**Computed values for films that contain selenium: surface energy, electron affinity, mean nearest-neighbour distance and band gap**

The following table contains the surface energy, electron affinity, mean nearest-neighbour distance and band gap of 11 films that contain selenium. None of the values are measured. They were obtained from calculations with PBEsol in VASP.

| crystal | crystal structure | film | surface energy (J/m²) | electron affinity (eV) | mean nearest-neighbour distance (Å) | band gap (eV) |
|---|---|---|---|---|---|---|
| ZnHgSeS(11-20) | R3m | 4.0 Å | 0.2 | 3.94 | 2.35 | 1.82 |
| ZnHgSe2(11-20) | P3m1 | 8.3 Å | 0.2 | 4.41 | 2.46 | 1.23 |
| Te2Se(100) | C2 | 14.4 Å | 0.2 | 4.22 | 2.66 | 0.47 |
| Zn4CdTe2Se3(11-20) | R3m | 8.3 Å | 0.3 | 3.81 | 2.48 | 1.65 |
| Zn5Te4Se(11-20) | R3m | 8.5 Å | 0.3 | 3.52 | 2.53 | 1.75 |
| InCuSe2(11-20) | R3m | 8.2 Å | 0.3 | 4.52 | 2.42 | 0.33 |
| ZnCdSeS(11-20) | P3m1 | 8.1 Å | 0.4 | 4.01 | 2.36 | 1.97 |
| Cd2SeS(10-10) | P6_3mc | 7.3 Å | 0.4 | 4.61 | 2.49 | 1.08 |
| Zn4SeS3(11-20) | P3m1 | 7.7 Å | 0.4 | 3.57 | 2.28 | 2.48 |
| MgZnSeS(11-20) | R3m | 10.0 Å | 0.5 | 3.60 | 2.37 | 2.28 |
| ZnIn2Se4(101) | I-42m | 15.3 Å | 0.5 | 4.83 | 2.48 | 0.92 |

The values of band gap span the interval between InCuSe2(11-20), at 0.33 eV, and Zn4SeS3(11-20), at 2.48 eV. Crystals with a larger band gap tend to have a smaller electron affinity, although the relation is not strict. The comparison of ZnCdSeS(11-20) with Zn4CdTe2Se3(11-20) runs against this pattern. Although ZnCdSeS(11-20) has a larger band gap (1.97 eV versus 1.65 eV), its electron affinity of 4.01 eV is larger than that of Zn4CdTe2Se3(11-20) (3.81 eV). Cd2SeS(10-10) and Te2Se(100) also do not follow the tendency. Of the two, Cd2SeS(10-10) has the larger band gap, 1.08 eV against 0.47 eV. Its electron affinity, however, is larger, at 4.61 eV against 4.22 eV for Te2Se(100). Of the crystals listed, 8 contain zinc. Their mean band gap is 1.76 eV, while the mean for all others is 0.63 eV.